**Crystals of two elements compared by minimum optical phonon frequency, maximum zone-centre phonon frequency without LO shift and minimum direct gap**

The following table brings together 10 crystals of two elements, with minimum optical phonon frequency, maximum zone-centre phonon frequency without LO shift and minimum direct gap for each, as calculated with WC in the program GPAW 26.7.0.

```
crystal     structure  min. optical phonon at Γ (cm⁻¹)  max. phonon at Γ, no LO shift (cm⁻¹)  minimum direct gap (eV)
Si3Ge          P2_1/m                               59                                   495                     0.18
CaCl2            Pnnm                               39                                   246                     5.37
SrCl2            Pnnm                               14                                   228                     5.34
K2S      antifluorite                              127                                   164                     2.62
AlSb         wurtzite                               44                                   321                     0.98
ZnTe           P6_422                               44                                   202                     0.46
RbCl         P6_3/mmc                               42                                   126                     4.76
ZnTe         wurtzite                               39                                   185                     1.27
SiGe         wurtzite                               66                                   407                     0.38
InP          wurtzite                               50                                   329                     0.62
```

- Of all the crystals listed, CaCl2 has the largest minimum direct gap, namely 5.37 eV, and Si3Ge the smallest, namely 0.18 eV.
- The minimum direct gap and the minimum optical phonon frequency tend to pull in opposite directions: where the minimum direct gap is larger, the minimum optical phonon frequency is usually lower.
- The comparison between K2S and ZnTe (P6_422) breaks the pattern. The minimum direct gap is 2.62 eV for K2S and 0.46 eV for ZnTe (P6_422), but the minimum optical phonon frequency of K2S, 127 cm⁻¹, is higher than the 44 cm⁻¹ found for ZnTe (P6_422).
- Taken as a group, the 3 crystals that contain chlorine reach an average minimum direct gap of 5.16 eV, whereas the rest average 0.93 eV.